**Calculated band gaps of crystals of space group R-3m**

This page collects calculated band gaps for 17 crystals of space group R-3m. The calculations used HSE06 as implemented in the unnamed code. The geometries used here were relaxed with PBEsol in a separate step. The mean atomic mass is not a calculated result. It follows from the formula.

| crystal | band gap (eV) | mean atomic mass (u) |
|---|---|---|
| Sr3V2O8 | 5.228 | 38 |
| BaHgO2 | 3.929 | 92 |
| Zr2Hf2TiO10 | 3.614 | 50 |
| CuScO2 | 3.604 | 35 |
| AlCuO2 | 3.517 | 31 |
| CsLuS2 | 2.942 | 93 |
| LiScS2 | 2.417 | 29 |
| AgBiO2 | 1.795 | 87 |
| InAgO2 | 1.630 | 64 |
| YSc2Al2N5 | 1.457 | 30 |
| Mg2TeSe | 1.171 | 64 |
| Pb4SeS3 | 0.691 | 125 |
| BaCu4As2 | 0.000 | 77 |
| TaCrN2 | 0.000 | 65 |
| NbCrN2 | 0.000 | 43 |
| Cs4MoPbCl12 | 0.000 | 70 |
| In2Ni3S2 | 0.000 | 67 |

Knowing the band gap of a crystal in this table says little about its mean atomic mass.

Calculations of this kind do not show whether all of these crystals can be made. Some exist only on paper.